The calculations used r2SCAN as implemented in VASP. They were carried out for 8 crystals that contain lithium. The table gives the resulting density of states near the Fermi level and volume per atom. Unlike the other columns, the mean atomic mass is fixed by the formula.

```
crystal   structure  mean atomic mass (u)  DOS within 0.2 eV of the Fermi level (states/eV per atom)  volume per atom (Å³)
LiAu      CsCl type                 102.0                                                       0.23                  14.7
Li6TeC        P-6m2                  22.7                                                       0.08                  15.3
Li2AgPb       F-43m                  82.2                                                       0.26                  18.7
Li4Pt         Im-3m                  44.6                                                       0.21                  19.2
LiCd2Ge       F-43m                  76.1                                                       0.36                  19.5
Li5Hg         P-6m2                  39.2                                                       0.42                  20.7
Li2InPTe     P4/mmm                  57.5                                                       0.24                  21.8
LiIn2Ge     Heusler                  77.3                                                       0.52                  21.9
```

The density of states near the Fermi level ranges from 0.08 states/eV per atom for Li6TeC to 0.52 states/eV per atom for LiIn2Ge. The density of states near the Fermi level and the volume per atom tend to rise together. This holds for most, though not necessarily all, entries. LiCd2Ge and Li2InPTe go against this tendency. LiCd2Ge has the higher density of states near the Fermi level, 0.36 states/eV per atom against 0.24 states/eV per atom. Yet its volume per atom is smaller, 19.5 Å³ against 21.8 Å³.